## Calculated band gaps of crystals that contain nitrogen

Calculations with G0W0@HSE06 in VASP have now been completed for 6 crystals that contain nitrogen, and the table presents the resulting band gaps. Structural relaxation had been carried out in advance with HSE06, and the resulting geometries were used as given. It should be stated that the mean atomic mass follows from the formula alone and is not a calculated quantity.

| crystal | mean atomic mass (u) | band gap (eV) |
|---|---|---|
| AlBN2 (R3m) | 16 | 5.184 |
| MgZnC2N4 (P2/m) | 21 | 4.555 |
| ScBN2 (R3m) | 21 | 3.970 |
| InBN2 (R3m) | 38 | 2.310 |
| Sc2InN3 (I4/mmm) | 41 | 1.586 |
| YN (rock salt) | 51 | 1.149 |

Where the band gap is larger, the mean atomic mass is usually lower.